### Table of density, minimum direct gap and mean nearest-neighbour distance for crystals that contain hafnium

Calculations with PBEsol, performed in SIESTA, yield the density, minimum direct gap and mean nearest-neighbour distance of the 19 crystals that contain hafnium listed below. No calculation enters the mean atomic mass, which is given by the formula of each crystal.

| crystal | mean atomic mass (u) | density (g/cm³) | minimum direct gap (eV) | mean nearest-neighbour distance (Å) |
|---|---|---|---|---|
| Hf3SnS8 (I-42m) | 76 | 6.3 | 1.12 | 2.4870 |
| BaHfSO2 (P4/mmm) | 76 | 7.1 | 2.27 | 2.3589 |
| Ba3Hf2PbO9 (P4/mmm) | 75 | 8.3 | 0.98 | 2.2579 |
| Sr2ZrHfO6 (Fm-3m) | 54 | 6.4 | 3.40 | 2.2231 |
| HfGeO3 (cubic perovskite) | 60 | 7.4 | 1.81 | 2.1982 |
| ZrHf2SnO8 (C2/m) | 58 | 8.8 | 2.27 | 2.1838 |
| Hf3SnO8 (Pmmm) | 65 | 10.0 | 1.77 | 2.1830 |
| Zr3Hf2O10 (C2/m) | 53 | 8.1 | 3.62 | 2.1815 |
| HfO2 (Pnma) | 70 | 11.9 | 3.27 | 2.1305 |
| Hf3TiO8 (Cmmm) | 59 | 9.6 | 1.70 | 2.1301 |
| HfSnO4 (P4/nbm) | 60 | 8.9 | 2.64 | 2.0567 |
| ZrHf2GeO8 (C2/m) | 54 | 8.5 | 1.81 | 2.0520 |
| Zr2HfTiO8 (Cmm2) | 45 | 6.2 | 2.58 | 2.0177 |
| ZrHfGe2O8 (P2) | 45 | 6.0 | 3.25 | 1.9362 |
| HfSi3C4 (P3m1) | 39 | 5.5 | 1.14 | 1.9292 |
| HfGe3O8 (Cm) | 44 | 6.0 | 1.98 | 1.8542 |
| HfGeO4 (P6_3mc) | 53 | 3.4 | 4.93 | 1.7795 |
| ZrHfSiO6 (P2) | 44 | 3.5 | 4.96 | 1.7706 |
| HfSiO4 (F-43m) | 45 | 3.2 | 5.27 | 1.6824 |

Crystals with a higher density tend to have a higher mean atomic mass as well. The tendency does not hold for ZrHf2SnO8 and Hf3SnS8. With a density of 8.8 g/cm³, ZrHf2SnO8 exceeds Hf3SnS8 (6.3 g/cm³), but the mean atomic mass of ZrHf2SnO8, 58 u, is lower than that of Hf3SnS8, 76 u. The atoms of Hf3SnS8 take up more room than those of ZrHf2SnO8, at 20.0 Å³ against 10.9 Å³ per atom. This is the reason why Hf3SnS8 is less dense despite its heavier atoms. Averaged over the 3 crystals that contain silicon, the density is 4.1 g/cm³, compared with 7.7 g/cm³ for the others. A similar density does not imply a similar mean atomic mass. For Hf3SnS8 and Sr2ZrHfO6 the density is 6.3 g/cm³ and 6.4 g/cm³, while the mean atomic mass is 76 u and 54 u. With respect to the density, the extremes are HfO2 at 11.9 g/cm³ and HfSiO4 at 3.2 g/cm³.